This table brings together the volume per atom and density of 9 crystals that contain silicon. The numbers come from calculations with rigid-ion Morse in LAMMPS. The column with the mean atomic mass needs no calculation, since it follows from the chemical formula.

```json
[
  {"crystal": "TiSi2GeO8 (Imm2)", "volume per atom (Å³)": 9.16, "mean atomic mass (u)": 25.39, "density (g/cm³)": 4.604},
  {"crystal": "TiSi2Ge4SnO16 (Pmm2)", "volume per atom (Å³)": 9.58, "mean atomic mass (u)": 32.05, "density (g/cm³)": 5.558},
  {"crystal": "Si2SnO6 (C2)", "volume per atom (Å³)": 14.82, "mean atomic mass (u)": 30.10, "density (g/cm³)": 3.372},
  {"crystal": "ZrSi2GeO8 (Pm)", "volume per atom (Å³)": 9.69, "mean atomic mass (u)": 29.00, "density (g/cm³)": 4.970},
  {"crystal": "Mg5ZnSi2O10 (C2/m)", "volume per atom (Å³)": 10.65, "mean atomic mass (u)": 22.39, "density (g/cm³)": 3.490},
  {"crystal": "SiGe3O8 (Immm)", "volume per atom (Å³)": 9.15, "mean atomic mass (u)": 31.16, "density (g/cm³)": 5.657},
  {"crystal": "ZrSiO4 (Fmmm)", "volume per atom (Å³)": 25.10, "mean atomic mass (u)": 30.55, "density (g/cm³)": 2.021},
  {"crystal": "Zr6SiGeO16 (C2)", "volume per atom (Å³)": 11.16, "mean atomic mass (u)": 37.67, "density (g/cm³)": 5.603},
  {"crystal": "SnSiO4 (F222)", "volume per atom (Å³)": 18.21, "mean atomic mass (u)": 35.13, "density (g/cm³)": 3.204}
]
```

At the top of the range, the volume per atom of ZrSiO4 is largest, at 25.10 Å³. At the bottom sits SiGe3O8, with 9.15 Å³. Sorting the table by volume per atom shows that the density mostly goes the other way, so a larger volume per atom tends to go with a lower density. An exception to this trend shows up with Zr6SiGeO16 and TiSi2GeO8. Although Zr6SiGeO16 has the larger volume per atom of the two (11.16 Å³ against 9.16 Å³), its density is higher, at 5.603 g/cm³ against 4.604 g/cm³. For Zr6SiGeO16 the volume per atom is larger than for TiSi2GeO8, yet the density is higher. Heavier atoms explain this: 37.67 u on average for Zr6SiGeO16 against 25.39 u for TiSi2GeO8. Averaged over the 5 crystals that contain germanium, the volume per atom is 9.75 Å³. For the others it is 17.20 Å³.